The table lists the mean nearest-neighbour distance and minimum optical phonon frequency of 14 crystals of space group R3m, calculated with PET-OMat-S in UPET.

| crystal | mean nearest-neighbour distance (Å) | min. optical phonon at Γ (cm⁻¹) |
|---|---|---|
| CrAgSe2 | 2.55 | 39 |
| HfNb4C2N3 | 2.22 | 82 |
| AlCo8W3 | 2.46 | −59 |
| TiBiO3 | 2.04 | −28 |
| Si3C | 2.03 | 154 |
| MgRhAs2 | 2.42 | 37 |
| K2MoBr3Cl3 | 2.72 | −33 |
| Zr2Hf2CN3 | 2.28 | 87 |
| SrTiO3 | 2.06 | 104 |
| ZnBiAsSe | 2.58 | 30 |
| Mg5Te2S3 | 2.53 | 28 |
| Cu2IBr | 2.52 | 29 |
| MgTiO3 | 1.88 | −103 |
| Mg2Zn2TeSe3 | 2.56 | 34 |

The largest and smallest values of minimum optical phonon frequency are found for Si3C (154 cm⁻¹) and MgTiO3 (−103 cm⁻¹) respectively. The data give no clear connection between minimum optical phonon frequency and mean nearest-neighbour distance. A mean minimum optical phonon frequency of 108 cm⁻¹ is found for the 3 crystals that contain carbon. The other crystals average 7 cm⁻¹. In the phonon frequency table, a negative value stands for an imaginary frequency, which indicates that the structure is unstable as given.